**A table of crystals of two elements with band gap, Poisson's ratio and formation energy**

We ran rev-vdW-DF2 in Quantum ESPRESSO on 9 crystals of two elements. What came out is the band gap, Poisson's ratio and formation energy you see in the table. Don't count the mean atomic mass as a result. It comes from the formula alone.

| crystal | structure | band gap (eV) | Poisson's ratio | formation energy (eV/atom) | mean atomic mass (u) |
|---|---|---|---|---|---|
| PbSe | NiAs type | 0.000 | 0.29 | -0.5217 | 143 |
| SiSe2 | CdI2 type | 0.343 | 0.23 | -0.3578 | 62 |
| WSe2 | R3m | 0.981 | 0.21 | -0.5519 | 114 |
| SiC | zinc blende | 1.394 | 0.16 | -0.2939 | 20 |
| WS2 | P6_3/mmc | 0.953 | 0.21 | -0.9660 | 83 |
| WS2 | Pa-3 | 0.000 | 0.33 | -0.3270 | 83 |
| PbSe | rock salt | 0.355 | 0.26 | -0.5754 | 143 |
| SnS | NiAs type | 0.000 | 0.31 | -0.4911 | 75 |
| TiSe5 | Cmcm | 0.000 | 0.30 | -0.5880 | 74 |

The band gap and the Poisson's ratio mostly pull in opposite directions. The crystals with the larger band gap tend to have the lower Poisson's ratio. The trend isn't perfect. Compare PbSe (rock salt) with SiSe2. Band gap: 0.355 eV and 0.343 eV. Poisson's ratio: 0.26 and 0.23. So PbSe (rock salt) has the larger band gap, but its Poisson's ratio is higher. Which crystal has the highest Poisson's ratio? That's WS2 (Pa-3), at 0.33. The lowest belongs to SiC, at 0.16.